## Calculated formation energy and mean nearest-neighbour distance for crystals of space group C2/m that contain boron

For 8 crystals of space group C2/m that contain boron, we calculated the formation energy and mean nearest-neighbour distance with r2SCAN, using the unnamed plane-wave code, and collect the results here.

| crystal | formation energy (eV/atom) | mean nearest-neighbour distance (Å) |
|---|---|---|
| Co8BC3 | 0.175 | 1.8904 |
| Ni2BC | 0.162 | 1.7705 |
| MgAl3B8 | -0.115 | 1.9466 |
| AlGaW2B2 | -0.236 | 2.1613 |
| CoNi2B3 | -0.259 | 1.9258 |
| AlBP2 | -0.274 | 2.0196 |
| ZnAlIr4B4 | -0.412 | 2.2395 |
| CoNiMo6B6 | -0.505 | 2.0875 |

The largest mean nearest-neighbour distance in the table belongs to ZnAlIr4B4 (2.2395 Å), the smallest to Ni2BC (1.7705 Å). As the formation energy rises, the mean nearest-neighbour distance mostly drops, though not in every case. AlGaW2B2 runs against this trend: its formation energy is higher than that of AlBP2 (-0.236 eV/atom against -0.274 eV/atom), yet its mean nearest-neighbour distance, at 2.1613 Å, is larger than the 2.0196 Å of AlBP2.